Computed values for crystals that contain lanthanum: mean nearest-neighbour distance and formation energy

Calculations with r2SCAN in VASP gave the mean nearest-neighbour distance and formation energy of 17 crystals that contain lanthanum. The table below shows the results.

```
crystal,structure,mean nearest-neighbour distance (Å),formation energy (eV/atom)
SrLaTi2O6,I-42m,2.10,-3.5593
LaScAl2O6,P4/mmm,1.98,-3.4392
La2ScInO6,R3,2.16,-3.3395
La2ScFeO6,R-3,2.10,-3.3206
La2AlRuO6,R-3,2.02,-3.0291
NaLaNb2O6,P4/mmm,2.16,-2.9953
Cs2NaLaBr4Cl2,I4/mmm,3.04,-2.3161
NaLaSn2O6,Fm-3m,2.18,-2.2892
LaAlAg2O4,C2/m,2.02,-2.1237
LaY3N4,Pm-3m,2.51,-1.8439
LaCu2BiSe2O2,P4mm,2.41,-1.4933
La5Sb3,P6_3/mcm,3.26,-1.1828
La3InN,Pm-3m,2.78,-1.0754
LaGe2,P6/mmm,2.81,-0.7148
LaGa3Te4,I422,2.92,-0.6347
LaCu3Pt2,P6/mmm,2.68,-0.5781
LaAg2,Imma,2.95,-0.3124
```

Most crystals with a larger mean nearest-neighbour distance also show a higher formation energy. The tendency does not hold for Cs2NaLaBr4Cl2 and LaCu3Pt2. The mean nearest-neighbour distance of Cs2NaLaBr4Cl2 is larger: 3.04 Å against 2.68 Å. But its formation energy is lower: −2.3161 eV/atom against −0.5781 eV/atom. The 9 crystals that contain oxygen have a mean formation energy of −2.8432 eV/atom. The others have a mean of −1.0823 eV/atom.